The values in the table below are the minimum direct gaps of 10 crystals of space group Cmmm that contain oxygen, calculated with HSE06 using the unnamed code. Before these calculations, the structures were relaxed with PBEsol. I included the mean atomic mass, though it comes from the formula alone and not from the calculations.

```
crystal     minimum direct gap (eV)  mean atomic mass (u)
HfTiO4                        3.900                    48
NbAsO4                        1.337                    39
GeSn3O8                       2.740                    46
Ba2CaZr3O9                    5.081                    49
Ta2O5                         4.227                    63
TiSiO4                        2.696                    23
Zr3GeO8                       4.005                    40
TiGeO4                        2.909                    31
ZrSiO4                        3.078                    31
Ba2CaSn3O9                    3.092                    54
```

No crystal in the table has a minimum direct gap above that of Ba2CaZr3O9, which is 5.081 eV, or below that of NbAsO4, which is 1.337 eV. The mean atomic mass and the minimum direct gap broadly go together here, so that a higher mean atomic mass usually comes with a larger minimum direct gap.

GeSn3O8 and ZrSiO4 go against the trend. With a mean atomic mass of 46 u, GeSn3O8 lies above ZrSiO4 at 31 u, while its minimum direct gap is smaller, at 2.740 eV against 3.078 eV. The mean minimum direct gap is 4.055 eV for the 3 crystals that contain zirconium and 2.986 eV for all the others.